# Crystals that contain hydrogen: longitudinal speed of sound and formation energy

For 9 crystals that contain hydrogen, the table gives the longitudinal speed of sound and formation energy obtained from PBE calculations in GPAW. The mean atomic mass is not a calculated result but follows from the formula. It remains open from calculations of this kind whether all these crystals can be made, since some exist only on paper.

| crystal | structure | longitudinal speed of sound (km/s) | mean atomic mass (u) | formation energy (eV/atom) |
|---|---|---|---|---|
| Rb2KScH6 | Fm-3m | 3.965 | 26.1 | -0.28 |
| CsRb3H2Br2 | I4/mmm | 2.627 | 68.9 | -0.96 |
| CrH2 | fluorite | 7.701 | 18.0 | 0.07 |
| NaLiSiH6 | F-43m | 7.019 | 7.1 | -0.08 |
| CaMgH4 | P2_1/m | 6.570 | 11.4 | -0.35 |
| Zr3TiH8 | I4/mmm | 5.538 | 27.5 | -0.55 |
| SrAgHSe | P4/nmm | 3.668 | 68.9 | -0.78 |
| LuTi3H8 | Pm-3m | 5.563 | 27.2 | -0.49 |
| Lu3TiH8 | Pm-3m | 4.711 | 48.4 | -0.59 |

Of all entries, CrH2 shows the highest longitudinal speed of sound and CsRb3H2Br2 the lowest, with 7.701 km/s and 2.627 km/s respectively. The mean atomic mass and the longitudinal speed of sound tend to move in opposite directions: crystals with a higher mean atomic mass mostly show a lower longitudinal speed of sound. With a mean atomic mass of 27.5 u, Zr3TiH8 exceeds Rb2KScH6 (26.1 u) in this respect, yet the longitudinal speed of sound of Zr3TiH8, 5.538 km/s, is higher than that of Rb2KScH6, 3.965 km/s.